## Maximum atomic spin moment and maximum gap near the Fermi level of point defects in crystals that contain sulfur

Calculated values of maximum atomic spin moment and maximum gap near the Fermi level for 10 point defects in crystals that contain sulfur follow. All runs used HSE06+D3(BJ) in VASP 6.6.1. Crystal structures come from a prior relaxation with r2SCAN+D3(BJ).

```json
[
  {"crystal": "TiS2", "crystal structure": "CdI2 type", "defect": "V-doped, cell of 27 atoms", "max. spin moment of an atom (μB)": 1.428, "max. gap near the Fermi level (eV)": 0.454},
  {"crystal": "WS2", "crystal structure": "P6_3/mmc", "defect": "Ru-doped, cell of 24 atoms", "max. spin moment of an atom (μB)": 0.839, "max. gap near the Fermi level (eV)": 0.238},
  {"crystal": "SiS2", "crystal structure": "CdI2 type", "defect": "Nb-doped, cell of 27 atoms", "max. spin moment of an atom (μB)": 0.623, "max. gap near the Fermi level (eV)": 0.872},
  {"crystal": "BiS2", "crystal structure": "C2/m", "defect": "I-doped, cell of 36 atoms", "max. spin moment of an atom (μB)": 0.380, "max. gap near the Fermi level (eV)": 1.346},
  {"crystal": "TiS3", "crystal structure": "P2_1/m", "defect": "Bi-doped, cell of 32 atoms", "max. spin moment of an atom (μB)": 0.326, "max. gap near the Fermi level (eV)": 0.304},
  {"crystal": "MoS2", "crystal structure": "R3m", "defect": "I-doped, cell of 48 atoms", "max. spin moment of an atom (μB)": 0.319, "max. gap near the Fermi level (eV)": 0.873},
  {"crystal": "ZrHf4S10", "crystal structure": "C2/m", "defect": "5% As", "max. spin moment of an atom (μB)": 0.284, "max. gap near the Fermi level (eV)": 0.800},
  {"crystal": "Ga3Se2S", "crystal structure": "P3m1", "defect": "P-doped, cell of 36 atoms", "max. spin moment of an atom (μB)": 0.228, "max. gap near the Fermi level (eV)": 1.356},
  {"crystal": "GaS", "crystal structure": "R-3m", "defect": "Ge-doped, cell of 28 atoms", "max. spin moment of an atom (μB)": 0.170, "max. gap near the Fermi level (eV)": 1.323},
  {"crystal": "SnS2", "crystal structure": "R-3m", "defect": "Sc-doped, cell of 36 atoms", "max. spin moment of an atom (μB)": 0.096, "max. gap near the Fermi level (eV)": 1.549}
]
```

As a rule, a larger maximum gap near the Fermi level goes with a smaller maximum atomic spin moment in this table. I-doped BiS2 runs against this: its maximum gap near the Fermi level is larger than that of ZrHf4S10 with 5% As (1.346 eV against 0.800 eV), but its maximum atomic spin moment is larger (0.380 μB against 0.284 μB). The largest maximum gap near the Fermi level belongs to Sc-doped SnS2, the smallest to Ru-doped WS2.